# The formation energy and volume per atom of crystals of space group Cmcm

The table below gives the formation energy and volume per atom of 6 crystals of space group Cmcm, calculated with PBE in VASP. The column of mean atomic mass follows directly from each formula rather than from the calculations.

| crystal | formation energy (eV/atom) | volume per atom (Å³) | mean atomic mass (u) |
|---|---|---|---|
| ScCrC2 | -0.35 | 10.35 | 30 |
| LiCuSi2 | -0.08 | 15.32 | 32 |
| CuS | -0.20 | 17.21 | 48 |
| ErFe2SiC | -0.55 | 12.93 | 64 |
| Ta2FeWB3 | -0.64 | 10.92 | 91 |
| ErCd3Co2 | 0.01 | 18.94 | 104 |

Of the crystals listed, ErCd3Co2 has the highest formation energy (0.01 eV/atom) and Ta2FeWB3 the lowest formation energy (-0.64 eV/atom). The formation energies and volumes per atom broadly rise together: crystals with a higher formation energy mostly show a larger volume per atom. One departure from the tendency involves ScCrC2 and ErFe2SiC. Although ScCrC2 has the higher formation energy of the two, at -0.35 eV/atom against -0.55 eV/atom, its volume per atom of 10.35 Å³ is smaller than the 12.93 Å³ of ErFe2SiC.